**The density and mean nearest-neighbour distance of selected crystals that contain chlorine, as calculated**

What follows is a table of density and mean nearest-neighbour distance for 20 crystals that contain chlorine, computed with UPET 0.3.1 at the PET-MAD-S 1.6 level. The mean atomic mass listed here follows from the formula and is therefore independent of the calculations.

```
crystal,density (g/cm³),mean atomic mass (u),mean nearest-neighbour distance (Å)
LiCl (wurtzite),1.717,21.20,2.370
KCl (rock salt),1.992,37.27,3.144
BCl3 (P6_3/m),2.014,29.29,2.159
RbCl (P6_3/mmc),2.252,60.46,3.237
Mg4Cl5F3 (P-43m),2.700,27.62,2.528
Rb2K3Cl5 (C2/m),2.732,46.55,3.269
K2BrCl (P4mm),2.756,48.39,3.344
ZnCl2 (Pna2_1),2.921,45.43,2.275
Rb2ClF (Pma2),2.981,56.35,2.837
Cs2PdCl4 (P4/mmm),3.274,73.43,2.671
Cs2SnCl6 (Fm-3m),3.457,66.36,2.733
Rb2YAuCl6 (Fm-3m),3.646,66.95,2.859
KHgCl3 (cubic perovskite),3.933,69.21,2.852
Cs4PCl (P-6m2),4.109,99.68,3.532
Cs2BrCl (P4/mmm),4.174,95.29,3.665
Tl2GeSnCl6 (P4/mmm),4.410,81.28,2.829
CsTlICl (P4mm),4.518,124.91,3.229
Cu2BrCl (P3m1),4.837,60.61,2.350
Ag2BrCl (R-3m),6.026,82.77,2.815
Pb2SbCl (P3m1),6.418,142.90,3.059
```

Among the crystals listed, the highest density belongs to Pb2SbCl (6.418 g/cm³) and the lowest density to LiCl (1.717 g/cm³). The mean atomic masses and densities in the table broadly rise together, so that a crystal with a higher mean atomic mass usually also has a higher density.

Set against ZnCl2, RbCl breaks the pattern: with 60.46 u its mean atomic mass is higher than the 45.43 u of ZnCl2, but with 2.252 g/cm³ its density is lower than the 2.921 g/cm³ of ZnCl2. Although the atoms of RbCl are heavier on average than those of ZnCl2, RbCl has the lower density. Density is the mean atomic mass divided by the volume per atom, and the volume per atom of RbCl, 44.58 Å³, is larger than the 25.83 Å³ of ZnCl2, which is enough to explain the result. The mean density is 4.448 g/cm³ among the 4 crystals that contain bromine and 3.317 g/cm³ among the rest.